## Calculated band gaps of crystals that contain lithium

For 9 crystals that contain lithium, the band gaps were calculated with G0W0@PBE. The calculations were run in VASP, and the results are collected in the table below. Before these calculations, all structures were relaxed with r2SCAN. The column of mean atomic masses is derived from the formula, not from the calculations.

| crystal | structure | mean atomic mass (u) | band gap (eV) |
|---|---|---|---|
| Li2AgSb | F-43m | 61 | 0.56 |
| LiAsSe2 | C2/m | 60 | 0.68 |
| Li3Bi | I4/mmm | 57 | 0.77 |
| Li9Bi2Sb | Immm | 50 | 0.91 |
| Li3Sb | I4/mmm | 36 | 1.23 |
| LiGaTe2 | I-42d | 83 | 2.65 |
| Li2HfTeO6 | R3 | 42 | 5.63 |
| Li3BrO | Pm-3m | 23 | 6.33 |
| LiCl | CsCl type | 21 | 6.62 |

The band gap ranges from 0.56 eV for Li2AgSb to 6.62 eV for LiCl. In general, the band gap falls as the mean atomic mass rises, though not in every case. The tendency does not hold for LiGaTe2 and Li3Bi: LiGaTe2 has the higher mean atomic mass, 83 u against 57 u, but a larger band gap, 2.65 eV against 0.77 eV. Among the 3 entries that contain antimony, the mean band gap is 0.90 eV. Among the other entries, it is 3.78 eV.